Below are bulk modulus and density of 7 crystals that contain silicon. We calculated them with MACE 0.3.16 at the MACE-MPA-0 level.

| crystal | bulk modulus (GPa) | density (g/cm³) |
|---|---|---|
| Sc2Si2O7 (C2/m) | 156.8 | 3.282 |
| Si2GeC3 (P3m1) | 194.2 | 4.105 |
| TiW3Si2C6 (P31m) | 161.0 | 8.442 |
| Si3Ge (P-4m2) | 79.9 | 3.091 |
| LaMgSi (I4_1md) | 58.6 | 4.167 |
| Si3N4 (Fd-3m) | 328.2 | 3.908 |
| PdSi (Pnma) | 144.8 | 7.593 |

In these crystals, density and bulk modulus do not appear to be related in any clear way.